This table holds calculated distance to the site's neighbours and change in volume per atom for 10 point defects in crystals that contain carbon. The method was MACE-MPA-0, run in MACE 0.3.16.

| crystal | crystal structure | defect | mean distance to neighbours (Å) | change in volume (%) |
|---|---|---|---|---|
| Sr2CN2Cl2 | C2/m | 12.5% S | 1.62 | 3.32 |
| Nb2CN | Imm2 | S-doped, cell of 32 atoms | 2.40 | 2.41 |
| C | diamond | O-doped, cell of 32 atoms | 1.72 | 2.16 |
| SiCO4 | P1 | B-doped, cell of 24 atoms | 1.47 | 2.06 |
| Zr2Hf2C3N | R-3m | Cl-doped, cell of 32 atoms | 2.52 | 1.91 |
| Ti2CN | R-3m | 25% O | 2.19 | 0.64 |
| Si4SnC5 | R3m | 20% N | 1.97 | -0.33 |
| Zr2CN | R-3m | Hf-doped, cell of 28 atoms | 2.30 | -0.36 |
| LiCSN | P6_3mc | Zn-doped, cell of 32 atoms | 1.94 | -1.15 |
| Hf8C5 | R-3m | 12.5% Ta | 2.17 | -1.71 |

The change in volume per atom says little about the distance to the site's neighbours here. The two do not follow each other in any clear way. Sr2CN2Cl2 with 12.5% S has the largest change in volume per atom in the table, at 3.32 %. Hf8C5 with 12.5% Ta has the smallest change in volume per atom, at -1.71 %.